## Values of minimum direct gap and minimum optical phonon frequency for crystals that contain beryllium

We calculated minimum direct gap and minimum optical phonon frequency for 20 crystals that contain beryllium. The method was r2SCAN and the program was VASP 6.6.1. The results are collected in the table below. One column needs no calculation at all. The mean atomic mass comes straight from the chemical formula.

```
crystal     structure  minimum direct gap (eV)  mean atomic mass (u)  min. optical phonon at Γ (cm⁻¹)
BeHgS2            R3m                    1.204                 68.43                               55
BeCd3TeSe3       P3m1                    1.296                 88.84                               28
CsBe4P3        P4/mmm                    1.214                 32.74                               76
BeSnP2          I-42d                    1.402                 47.42                              106
MgBeGe2As4        I-4                    1.116                 59.78                               88
BeSnSb2         I-42d                    0.501                 92.81                               60
Be2SeS          I-42d                    3.279                 32.26                              166
BeSnAs2         I-42d                    1.205                 69.39                               84
Mg3Be2Se4S      I-4m2                    3.398                 43.89                               49
Be2TeSe         I-42d                    2.625                 56.15                              117
MgBeSi2As4        I-4                    1.474                 48.65                               99
BaBe2P2        I4/mmm                    0.595                 43.46                              106
BeO          wurtzite                    8.523                 12.51                              339
BeO          P4_2/mnm                    8.078                 12.51                              189
BeBr2          P3_121                    5.880                 56.27                               35
BaBe2As2       I4/mmm                    0.534                 61.04                               82
BeTeO4            I-4                    3.748                 33.43                              158
Be4CdSe3S2      I-4m2                    2.669                 44.95                               50
CaBe2As2        P-3m1                    1.737                 41.59                               94
BeSO4             I-4                    8.124                 17.51                              183
```

Of all the crystals here, BeO (wurtzite) has the highest minimum optical phonon frequency, with 339 cm⁻¹. The lowest minimum optical phonon frequency is found for BeCd3TeSe3, with 28 cm⁻¹. Sorting the rows by mean atomic mass reveals a pattern. Crystals whose mean atomic mass is higher tend to have a minimum optical phonon frequency that is lower, though not in every case. Not every pair fits. Compare Be2TeSe (mean atomic mass 56.15 u, minimum optical phonon frequency 117 cm⁻¹) with CsBe4P3 (mean atomic mass 32.74 u, minimum optical phonon frequency 76 cm⁻¹). The mean atomic mass is higher for Be2TeSe, and yet the minimum optical phonon frequency is higher. Likewise, compare MgBeGe2As4 with Mg3Be2Se4S. The mean atomic mass is higher for MgBeGe2As4, at 59.78 u rather than 43.89 u. The minimum optical phonon frequency does not follow this order. It is higher for MgBeGe2As4, 88 cm⁻¹ against 49 cm⁻¹. Down the group, the minimum optical phonon frequency decreases at every step: BeSnP2 106 cm⁻¹, BeSnAs2 84 cm⁻¹, BeSnSb2 60 cm⁻¹.